## Results for point defects in crystals that contain germanium: distance to the site's neighbours and change in volume per atom

For 12 point defects in crystals that contain germanium, the distance to the site's neighbours and change in volume per atom were calculated in CP2K at the PBEsol level and are listed in the table.

| crystal | crystal structure | defect | mean distance to neighbours (Å) | change in volume (%) |
|---|---|---|---|---|
| CsGeI3 | R3m | 16.7% S | 2.3565 | -10.028 |
| Si9Ge5 | Imm2 | 11.1% P | 2.3501 | -0.968 |
| Si3Ge3Sn2 | P3m1 | 25% In | 2.6010 | -0.705 |
| Ca2GeSn | Amm2 | 25% In | 2.7757 | -0.464 |
| SiGe6 | Cm | 4.17% Ga | 2.4227 | -0.147 |
| Ge | diamond | 3.12% P | 2.4558 | 0.235 |
| GeSn2Te2Se | P3m1 | Bi-doped, cell of 24 atoms | 2.9399 | 0.348 |
| SiGe3Sn4 | P3m1 | 25% In, +3% biaxial strain in the (0001) plane | 2.7293 | 0.540 |
| Ge11Sn5 | P3m1 | 6.67% Bi | 2.7751 | 0.787 |
| Si2GeN4 | R3m | O-doped, cell of 28 atoms | 1.9656 | 1.552 |
| Pd2SiGe | Pmc2_1 | 12.5% Bi | 2.8106 | 2.822 |
| Ge3N4 | P6_3/m | 12.5% O | 1.9610 | 4.235 |

The change in volume per atom and the distance to the site's neighbours show no clear relation in this table. Of all entries, Ge3N4 with 12.5% O reaches the largest change in volume per atom with 4.235 %, while CsGeI3 with 16.7% S stays at -10.028 %, the smallest value listed.